We calculated formation energy and band gap for 18 crystals that contain aluminium with PBEsol, using Quantum ESPRESSO 7.5, and put the results in the table below. The mean atomic mass is fixed by the formula alone and isn't an output of the calculations.

| crystal | structure | formation energy (eV/atom) | mean atomic mass (u) | band gap (eV) |
|---|---|---|---|---|
| Al5GaN6 | R3 | −1.3469 | 24 | 3.67 |
| Al3P2N | C222 | −0.6875 | 26 | 0.00 |
| YAl3N4 | P3m1 | −1.3507 | 28 | 2.30 |
| ScAlCu2O4 | P312 | −2.2367 | 33 | 2.17 |
| Al4Cu | I4/mmm | −0.0782 | 34 | 0.00 |
| Al7Ag | P-6m2 | 0.0127 | 37 | 0.00 |
| Al8CoCu2Ru | I4/mmm | −0.2264 | 42 | 0.00 |
| Al3Ga2In3N8 | Pm | −0.6664 | 42 | 1.15 |
| TaAlO4 | P-4m2 | −2.8135 | 45 | 3.05 |
| AlGaInP3 | Pc | −0.3812 | 51 | 1.28 |
| Al4Ni3Cu2Ru | P3m1 | −0.2876 | 51 | 0.00 |
| Al2Ni2Ag | R-3m | −0.1252 | 56 | 0.00 |
| TaAlC2 | R-3m | −0.1485 | 58 | 0.00 |
| AlFeMo | I4mm | −0.2217 | 60 | 0.00 |
| Sc3Al3Ga2As8 | Cmm2 | −0.4972 | 60 | 0.58 |
| AlCdSbS | R3m | −0.4213 | 73 | 0.18 |
| Al3CoIr2 | P-3m1 | −0.8093 | 87 | 0.00 |
| AlPtMo6 | Pm-3 | −0.1974 | 100 | 0.00 |

The highest formation energy in the table belongs to Al7Ag, at 0.0127 eV/atom, and the lowest to TaAlO4, at −2.8135 eV/atom. Crystals with a larger band gap mostly have a lower formation energy. AlGaInP3 and Al3CoIr2 don't follow the trend. The band gap of AlGaInP3 is 1.28 eV, that of Al3CoIr2 0.00 eV, yet AlGaInP3 has the higher formation energy: −0.3812 eV/atom against −0.8093 eV/atom.

One thing to remember about PBEsol: its band gaps are usually on the small side compared with measurements.